Mean nearest-neighbour distance and density in a set of crystals that contain nickel

The following table covers 10 crystals that contain nickel. Their mean nearest-neighbour distance and density are not measured values but results of revPBE calculations that I carried out with SIESTA 5.4.2. The mean atomic mass in the table is not a result of the calculations but follows from the chemical formula.

```
crystal,structure,mean nearest-neighbour distance (Å),mean atomic mass (u),density (g/cm³)
V6FeNi,Pm-3,2.400,53,6.8
Al4NiCu2Pt,Pmm2,2.559,61,7.5
CoNi7Si4,P-3m1,2.354,49,7.2
Ni5CuSb2,Amm2,2.592,75,9.0
LuNi2,cubic Laves,2.656,97,10.8
Co2NiRuSi8,C2/m,2.342,42,5.0
FeNi3,C2/m,2.517,58,8.5
NiWO4,P2/c,1.903,51,7.6
Ca2MgNi3H9,P-3m1,1.879,19,3.8
Ni4Si3Ge,R3,2.402,49,6.7
```

The mean nearest-neighbour distance is largest for LuNi2 and smallest for Ca2MgNi3H9, with values of 2.656 Å and 1.879 Å. Where one crystal has a larger mean nearest-neighbour distance than another, its mean atomic mass is in most cases higher too. Compared with NiWO4, CoNi7Si4 has a larger mean nearest-neighbour distance, 2.354 Å against 1.903 Å. Its mean atomic mass, however, is lower: 49 u for CoNi7Si4 and 51 u for NiWO4.